For each of 11 crystals of space group R3m, bulk modulus, estimated Vickers hardness and transverse speed of sound are given. These were obtained with PET-OMat-S, run in UPET 0.3.1.

| crystal | bulk modulus (GPa) | estimated Vickers hardness (GPa) | transverse speed of sound (km/s) |
|---|---|---|---|
| In4BSb5 | 42.00 | 3 | 1.764 |
| Ga4InSb4P | 44.77 | 4 | 2.211 |
| AlIn4As3P2 | 54.32 | 4 | 2.482 |
| Ga5SbAs3P | 57.15 | 6 | 2.732 |
| Al5SbAs3P | 64.42 | 6 | 3.253 |
| Al8SbAs2P5 | 71.58 | 6 | 3.695 |
| AlGa4P4N | 84.52 | 7 | 3.450 |
| Si9Ge | 84.10 | 9 | 4.751 |
| Si9C | 93.11 | 9 | 4.967 |
| Al2Ga2InN5 | 162.14 | 14 | 4.290 |
| GaAlN2 | 179.85 | 17 | 4.984 |

The highest bulk modulus is found for GaAlN2 (179.85 GPa), the lowest for In4BSb5 (42.00 GPa). A tendency is seen: as the estimated Vickers hardness rises, the bulk modulus mostly rises with it. The trend is not followed by Si9Ge and AlGa4P4N. The estimated Vickers hardness of Si9Ge is higher (9 GPa, against 7 GPa for AlGa4P4N), while the bulk modulus of Si9Ge, at 84.10 GPa, is lower than the 84.52 GPa of AlGa4P4N.